# Results for films with (11-20) faces: electron affinity, band gap and ionisation energy

This table lists the electron affinity, band gap and ionisation energy of 10 films with (11-20) faces, calculated with LDA in GPAW. All geometries were relaxed with PBEsol first, and the values here were calculated on those.

```
crystal          crystal structure             film  electron affinity (eV)  band gap (eV)  ionisation energy (eV)
LiInTe2(11-20)                P3m1            9.0 Å                    4.59           0.98                    5.57
LiInO2(11-20)                 R-3m            7.9 Å                    4.28           1.40                    5.68
Si3Ge(11-20)                   R3m  7.8 Å, H-capped                    3.68           1.09                    4.77
Ga3SbAsP(11-20)               P3m1            8.1 Å                    4.27           0.81                    5.08
AlGaPN(11-20)                 P3m1            5.3 Å                    4.66           0.95                    5.61
AlInP2(11-20)                  R3m            6.0 Å                    5.02           0.52                    5.54
GaCuS2(11-20)                 P3m1            7.5 Å                    4.48           0.99                    5.47
In2SbAs(11-20)                 R3m            8.9 Å                    4.27           0.66                    4.92
Al2TeC(11-20)                  R3m            3.6 Å                    3.82           1.42                    5.23
GaInP2(11-20)                  R3m            4.0 Å                    4.53           0.56                    5.09
```

AlInP2(11-20) comes out on top for electron affinity with 5.02 eV, while Si3Ge(11-20) sits at the bottom with 3.68 eV. On the whole, a larger electron affinity goes along with a higher ionisation energy in this table. AlInP2(11-20) doesn't follow this tendency: its electron affinity is larger than that of LiInO2(11-20) (5.02 eV against 4.28 eV), yet its ionisation energy is lower (5.54 eV against 5.68 eV). The mean electron affinity is 4.62 eV across the 4 crystals that contain phosphorus, compared with 4.19 eV across the others.